Runs in UPET 0.3.1 with PET-OMAD-S gave the volume per atom and density of the 13 crystals that contain niobium listed in the table. The mean atomic mass in the table was not calculated in these runs. It follows from the formula.

| crystal | mean atomic mass (u) | volume per atom (Å³) | density (g/cm³) |
|---|---|---|---|
| TaNbSe8 (P422) | 91 | 21.96 | 6.849 |
| Ti3Nb2Al3 (P6_3/mcm) | 51 | 17.00 | 5.009 |
| ZrNbPb2O6 (P4/mmm) | 69 | 13.70 | 8.418 |
| Nb2PbO6 (R3) | 54 | 13.58 | 6.646 |
| Hf2NbN2 (R3m) | 96 | 13.09 | 12.129 |
| Zr2NbN3 (P-3m1) | 53 | 11.34 | 7.748 |
| Hf2NbN3 (Cmmm) | 82 | 11.12 | 12.247 |
| Ta3NbC4 (Pmmm) | 85 | 10.96 | 12.944 |
| Nb3CN2 (P6_322) | 53 | 10.58 | 8.337 |
| Ta2Nb3N5 (R-3m) | 71 | 10.49 | 11.248 |
| Li2NbSbO6 (R3) | 32 | 10.47 | 5.149 |
| TiTa2NbN4 (I-4m2) | 70 | 10.24 | 11.325 |
| Ti3NbH8 (Pm-3m) | 20 | 7.16 | 4.726 |

Ta3NbC4 came out with the highest density (12.944 g/cm³), while Ti3NbH8 had the lowest density (4.726 g/cm³). In most cases, a crystal with a higher density also showed a higher mean atomic mass.

One case ran the other way: TiTa2NbN4, with the higher density (11.325 g/cm³ against 6.849 g/cm³ for TaNbSe8), had a mean atomic mass of 70 u, lower than the 91 u of TaNbSe8. Why TaNbSe8 was less dense than TiTa2NbN4 despite heavier atoms: each atom took up more room (21.96 Å³ against 10.24 Å³). With density equal to mean atomic mass over volume per atom, this was the full explanation. Ta3NbC4 and Hf2NbN2 also went against the trend. Ta3NbC4 had the higher density of the two (12.944 g/cm³ against 12.129 g/cm³), but its mean atomic mass was lower, at 85 u against 96 u for Hf2NbN2. Hf2NbN2 had heavier atoms than Ta3NbC4 and was still less dense. This followed entirely from the larger volume per atom, 13.09 Å³ compared with 10.96 Å³, since density is mean atomic mass over volume per atom. The 6 crystals that contain nitrogen had a mean density of 10.506 g/cm³. The others had a mean of 7.106 g/cm³.